Band gap and ionisation energy of films with (10-10) faces

The table lists 7 films with (10-10) faces. For each, it gives the band gap and ionisation energy. All values were calculated with PBEsol+D3(BJ) in GPAW. A separate method was used for the structures. They were relaxed with PBEsol first.

| crystal | crystal structure | film | band gap (eV) | ionisation energy (eV) |
|---|---|---|---|---|
| Ga3Sb2As(10-10) | – | 11 Å, As at the surface | 0.645 | 4.75 |
| GaSb(10-10) | wurtzite | 3.7 Å | 1.270 | 4.84 |
| SiC(10-10) | P6_3mc | 10.7 Å, H-capped | 2.533 | 4.88 |
| AlAs(10-10) | wurtzite | 10.4 Å | 1.513 | 5.28 |
| ZnBe3Cd2Te3Se3(10-10) | P31m | 12.2 Å | 1.758 | 5.47 |
| MgO(10-10) | wurtzite | 11.4 Å | 2.784 | 5.50 |
| GaN(10-10) | wurtzite | 5.5 Å | 1.990 | 5.81 |

Compare the ionisation energy with the band gap. Crystals with a higher ionisation energy mostly have a larger band gap too. This is a tendency, not a rule. An exception is ZnBe3Cd2Te3Se3(10-10) compared with SiC(10-10). Its ionisation energy is higher: 5.47 eV versus 4.88 eV. Its band gap is smaller: 1.758 eV versus 2.533 eV. GaSb(10-10) and SiC(10-10) are close in ionisation energy, with 4.84 eV and 4.88 eV. They differ clearly in band gap. The values are 1.270 eV and 2.533 eV. The top value of the band gap belongs to MgO(10-10): 2.784 eV. The bottom value belongs to Ga3Sb2As(10-10): 0.645 eV.